Below are the density of states near the Fermi level and Fermi velocity of 6 crystals of three elements. All values come from vdW-DF-cx calculations run in Quantum ESPRESSO. All structures had previously been relaxed with PBE.

| crystal | structure | DOS within 0.2 eV of the Fermi level (states/eV per atom) | mean Fermi velocity (×10⁵ m/s) |
|---|---|---|---|
| ZrTaGe2 | R-3m | 0.553 | 4.42 |
| Mg2GaPt | F-43m | 0.269 | 10.03 |
| Li2GaPt | F-43m | 0.347 | 8.44 |
| TaNbN2 | P3m1 | 0.252 | 3.23 |
| TaNbC2 | P-6m2 | 0.448 | 5.95 |
| ZrTaC2 | R-3m | 0.289 | 7.16 |

The data give no clear connection between density of states near the Fermi level and Fermi velocity. The density of states near the Fermi level ranges from 0.252 states/eV per atom for TaNbN2 to 0.553 states/eV per atom for ZrTaGe2.